Below are the mean nearest-neighbour distance, density and formation energy for 12 crystals that contain titanium. I computed every value with PET-OMat-S in UPET.

| crystal | structure | mean nearest-neighbour distance (Å) | density (g/cm³) | formation energy (eV/atom) |
|---|---|---|---|---|
| Ti3MoN2 | C222 | 2.05 | 5.90 | −1.102 |
| ZrTi2NbN4 | P4/mmm | 2.17 | 6.50 | −1.536 |
| CsRbTi4P2C2 | I4mm | 2.40 | 3.37 | −0.430 |
| Ti2TaCo8W | P3m1 | 2.46 | 10.54 | −0.203 |
| TiNbVSi6 | P2 | 2.53 | 4.77 | −0.507 |
| ZrTiSi4 | C2/m | 2.53 | 4.44 | −0.580 |
| HfTi2MoSi4 | Pmm2 | 2.59 | 6.44 | −0.401 |
| TiNbAl3IrRu4 | Amm2 | 2.59 | 9.42 | −0.701 |
| Ti2Al3Co3 | P-4m2 | 2.62 | 5.50 | −0.351 |
| Ti3Cu | Cu3Au type | 2.81 | 5.48 | −0.001 |
| TiAu | Pmma | 2.83 | 11.88 | −0.412 |
| TiAl | P4/nmm | 2.83 | 3.74 | −0.187 |

On the whole the mean nearest-neighbour distance goes up with the formation energy, with some exceptions. One exception is Ti2TaCo8W: its formation energy is higher than that of TiNbAl3IrRu4 (−0.203 eV/atom against −0.701 eV/atom), yet its mean nearest-neighbour distance is smaller (2.46 Å against 2.59 Å).